# Crystals of four elements compared by net spin moments per atom

We calculated the net spin moments per atom of 8 crystals of four elements with PBEsol, running the calculations in the unnamed code. The table gathers the results. The mean atomic mass is listed for convenience. It is taken from the formula, not from the calculations.

```
crystal      structure  net moment per atom (μB)  mean atomic mass (u)
Ba2TiRuO6       P4/mmm                      0.03                  52.0
Ti3Cr3Al2C4      P-3m1                      0.04                  33.5
Hf2TiTaO8         Pmm2                      0.06                  59.5
VCo2SiGe          Cmcm                      0.08                  53.9
Li2FeCoO4         C2/m                      0.12                  24.1
La4MnFe3Si4      I-42m                      0.18                  74.2
SrCoTeO           Cmcm                      0.20                  72.5
KMnCuCl6          P312                      0.33                  41.1
```

Plotting mean atomic mass against net spin moment per atom for these crystals would give no clear trend. For net spin moment per atom, the table runs from 0.03 μB for Ba2TiRuO6 up to 0.33 μB for KMnCuCl6. The 3 crystals that contain titanium have a mean net spin moment per atom of 0.04 μB. For the others the mean is 0.18 μB.